For 10 crystals of three elements, the Poisson's ratio, transverse speed of sound, Young's modulus and bulk modulus were calculated with PBEsol using the unnamed plane-wave code. The values are given below.

```
crystal	Poisson's ratio	transverse speed of sound (km/s)	Young's modulus (GPa)	bulk modulus (GPa)
NbCrN2 (Imma)	0.301	4.3	355.1	298
Mo3As2P (P-62c)	0.260	3.8	306.1	213
YSc2N3 (P2_1/m)	0.200	5.4	347.7	193
VFeSb (half-Heusler)	0.339	2.8	172.2	179
NiIrGe2 (Pmc2_1)	0.311	2.6	196.3	173
NbAl5Ir2 (I4/mmm)	0.240	3.5	258.4	166
YGaAu (P6_3/mmc)	0.273	2.3	134.0	98
GaInS3 (R32)	0.354	2.4	75.8	86
BaCuGe3 (Fmm2)	0.243	2.5	107.9	70
ScInTe2 (R-3m)	0.232	2.0	60.8	38
```

No clear relation between transverse speed of sound and Poisson's ratio is seen in this table. The lowest Poisson's ratio is obtained for YSc2N3 (0.200) and the highest Poisson's ratio for GaInS3 (0.354).